# Point defects in crystals that contain sulfur: outward shift of the neighbours, gap between filled and empty levels and maximum shift of a host atom

This table holds outward shift of the neighbours, gap between filled and empty levels and maximum shift of a host atom of 12 point defects in crystals that contain sulfur. None of it is measured. I calculated everything with GFN1-xTB in tblite.

| crystal | crystal structure | defect | mean outward shift of neighbours (Å) | gap between filled and empty levels (eV) | max. shift of a host atom (Å) |
|---|---|---|---|---|---|
| W2SeS3 | Pmm2 | S vacancy (site 1 of 3), cell of 23 atoms | -0.06 | 0.27 | 0.100 |
| WMoSe2S2 | Cm | Mo-on-W antisite (next to 2 S and 4 Se), cell of 24 atoms | 0.03 | 0.94 | 0.032 |
| W4Se3S5 | P3m1 | Se vacancy (site 3 of 3), cell of 35 atoms | -0.13 | 0.79 | 0.155 |
| W4Se7S | P3m1 | Se vacancy (site 4 of 7), cell of 35 atoms | -0.15 | 0.55 | 0.176 |
| W2Mo2Se7S | Cm | S-on-Se antisite (site 5 of 7), cell of 24 atoms | -0.02 | 1.14 | 0.021 |
| W4SeS7 | Pm | S vacancy (site 1 of 7), cell of 23 atoms | -0.06 | 0.28 | 0.075 |
| W2MoSe2S4 | P3m1 | Se vacancy (site 1 of 2), cell of 35 atoms | -0.08 | 0.28 | 0.102 |
| PtSeS | – | S-on-Pt antisite, sheet, cell of 36 atoms | -0.09 | 1.15 | 0.166 |
| WMoS4 | Pm | W-on-Mo antisite, cell of 36 atoms | -0.03 | 1.46 | 0.032 |
| NbSeS | – | Nb vacancy, sheet, cell of 35 atoms | -0.17 | 0.00 | 0.649 |
| W3MoSe5S3 | P3m1 | S-on-Se antisite (site 2 of 5), cell of 36 atoms | -0.03 | 1.04 | 0.036 |
| WSeS | P3m1 | Se vacancy (site 4 of 4), cell of 35 atoms | -0.13 | 0.54 | 0.159 |

A larger outward shift of the neighbours tends to go with a smaller maximum shift of a host atom, though not in every case. Compare the S-on-Pt antisite in PtSeS and the Se vacancy in W4Se3S5. The outward shift of the neighbours of the S-on-Pt antisite in PtSeS is larger (-0.09 Å against -0.13 Å), but its maximum shift of a host atom, 0.166 Å, is larger than that of the Se vacancy in W4Se3S5, 0.155 Å.

5 crystals contain molybdenum. Their maximum shift of a host atom averages 0.045 Å, against 0.211 Å for the remaining ones. The Nb vacancy in NbSeS has the largest maximum shift of a host atom in the table, 0.649 Å. The S-on-Se antisite in W2Mo2Se7S has the smallest, 0.021 Å.